Using FLEUR and PBE, we calculated the density of states near the Fermi level and Fermi velocity for 13 crystals that contain indium, and the table shows the results. Before these calculations, the structures had been relaxed with PBEsol. The average atomic mass comes from the chemical formula rather than from the calculations.

| crystal | structure | mean atomic mass (u) | DOS within 0.2 eV of the Fermi level (states/eV per atom) | mean Fermi velocity (×10⁵ m/s) |
|---|---|---|---|---|
| InAuPd | half-Heusler | 139 | 0.434 | 9.7 |
| TmInAu2 | Heusler | 169 | 3.259 | 1.2 |
| TmInFe2 | Heusler | 99 | 2.220 | 1.5 |
| InAu | WC type | 156 | 0.377 | 10.5 |
| In2Cu | C2/m | 98 | 0.332 | 10.7 |
| MnInNiIr | F-43m | 105 | 0.618 | 3.9 |
| Li3In | I4/mmm | 34 | 0.381 | 7.0 |
| InAg2Au | P-3m1 | 132 | 0.295 | 10.5 |
| InS | NiAs type | 73 | 0.326 | 6.7 |
| InRu | CsCl type | 108 | 1.099 | 3.8 |
| AlInBi2 | R-3m | 140 | 0.582 | 8.7 |
| InSn3 | Cu3Au type | 118 | 0.547 | 9.3 |
| Li2InNi | F-43m | 47 | 0.461 | 6.8 |

There is a clear tendency here for a higher Fermi velocity to come with a lower density of states near the Fermi level. The trend does not hold for InAuPd and InS. With 9.7 ×10⁵ m/s against 6.7 ×10⁵ m/s, InAuPd is the one whose Fermi velocity is higher, but its density of states near the Fermi level is higher (0.434 states/eV per atom against 0.326 states/eV per atom).